# Maximum zone-centre phonon frequency without LO shift, lattice parameter a and minimum optical phonon frequency for a set of crystals of space group Pmmn that contain silicon

For 6 crystals of space group Pmmn that contain silicon we tabulate the maximum zone-centre phonon frequency without LO shift, lattice parameter a and minimum optical phonon frequency. These are computed results, obtained with PET-OMAD-S using UPET 0.3.1.

| crystal | max. phonon at Γ, no LO shift (cm⁻¹) | a (Å) | min. optical phonon at Γ (cm⁻¹) |
|---|---|---|---|
| HfTa3Si4 | 385.1 | 3.59 | −53 |
| HfNb3Si4 | 390.4 | 3.62 | −60 |
| ZrTiSi2 | 397.8 | 3.65 | −78 |
| HfNbSi2 | 379.9 | 3.66 | −26 |
| ZrHfSi2 | 357.9 | 3.80 | −112 |
| Zr3HfSi4 | 365.6 | 3.81 | −119 |

As a general trend, a crystal with a larger lattice parameter a tends to have a lower maximum zone-centre phonon frequency without LO shift. The trend does not hold for ZrTiSi2 and HfTa3Si4. Although the lattice parameter a of ZrTiSi2 is larger (3.65 Å against 3.59 Å), its maximum zone-centre phonon frequency without LO shift of 397.8 cm⁻¹ is higher than the 385.1 cm⁻¹ of HfTa3Si4. Negative entries in the phonon table are imaginary frequencies. Where they appear, the structure is not stable as given.